For each of 7 crystals of three elements, the table shows the volume per atom, density and Fermi velocity. These are calculated values (PBEsol+SOC, VASP 6.6.1).

| crystal | structure | volume per atom (Å³) | density (g/cm³) | mean Fermi velocity (×10⁵ m/s) |
|---|---|---|---|---|
| ZrMoN2 | P-3m1 | 10.9 | 8.23 | 3.5 |
| Mo2AsP | P-6m2 | 14.9 | 8.27 | 5.7 |
| HfMoN2 | P-3m1 | 10.7 | 11.77 | 3.8 |
| MgAuSn | half-Heusler | 21.9 | 8.61 | 9.6 |
| Mo2AsN | P-6m2 | 12.6 | 9.24 | 4.5 |
| TiMoN2 | P-3m1 | 9.6 | 7.42 | 3.6 |
| LiGa2Ru | Heusler | 13.4 | 7.66 | 7.1 |

Crystals with a larger volume per atom tend to have a higher Fermi velocity as well. Compare ZrMoN2 and HfMoN2. The volume per atom is 10.9 Å³ for ZrMoN2 and 10.7 Å³ for HfMoN2, so ZrMoN2 has the larger volume per atom. Still, its Fermi velocity of 3.5 ×10⁵ m/s is lower than the 3.8 ×10⁵ m/s of HfMoN2. The largest volume per atom belongs to MgAuSn (21.9 Å³), the smallest volume per atom to TiMoN2 (9.6 Å³).